Density of states near the Fermi level and Fermi velocity of crystals of space group I4/mmm

We calculated the density of states near the Fermi level and Fermi velocity of 15 crystals of space group I4/mmm with r2SCAN. The calculations were run in VASP. The results are in the table. The relaxation of the structures was done beforehand, with PBE. The mean atomic mass is not a calculated result. It follows from the formula.

```
crystal	mean atomic mass (u)	DOS within 0.2 eV of the Fermi level (states/eV per atom)	mean Fermi velocity (×10⁵ m/s)
CsO2	55.0	2.2	0.83
TaAl2Ni	73.4	0.8	2.69
Cu2Ir	106.4	0.9	3.93
NbNi3	67.2	0.4	4.14
Co2Ir	103.4	1.0	4.24
Zr2Au	126.5	0.4	4.51
NbPd3	103.0	0.5	4.67
SrN2	38.5	0.5	5.11
VSi2	35.7	0.4	5.28
NbMo2	94.9	0.4	8.01
TaAs2	110.3	0.4	9.16
ZnCu2	64.2	0.3	10.71
Ag3Pd	107.5	0.3	10.95
CdHg2	171.2	0.3	11.03
AlAu2	140.3	0.2	12.20
```

The highest Fermi velocity belongs to AlAu2, with 12.20 ×10⁵ m/s. The lowest Fermi velocity belongs to CsO2, with 0.83 ×10⁵ m/s. There is a trend in the table. Crystals with a higher density of states near the Fermi level tend to have a lower Fermi velocity. SrN2 and NbNi3 go against this trend. The density of states near the Fermi level of SrN2 is higher (0.5 states/eV per atom against 0.4 states/eV per atom). But its Fermi velocity is higher (5.11 ×10⁵ m/s against 4.14 ×10⁵ m/s). The same happens with Co2Ir and TaAl2Ni. Co2Ir has a higher density of states near the Fermi level than TaAl2Ni, 1.0 states/eV per atom compared with 0.8 states/eV per atom. Its Fermi velocity is higher, though: 4.24 ×10⁵ m/s compared with 2.69 ×10⁵ m/s.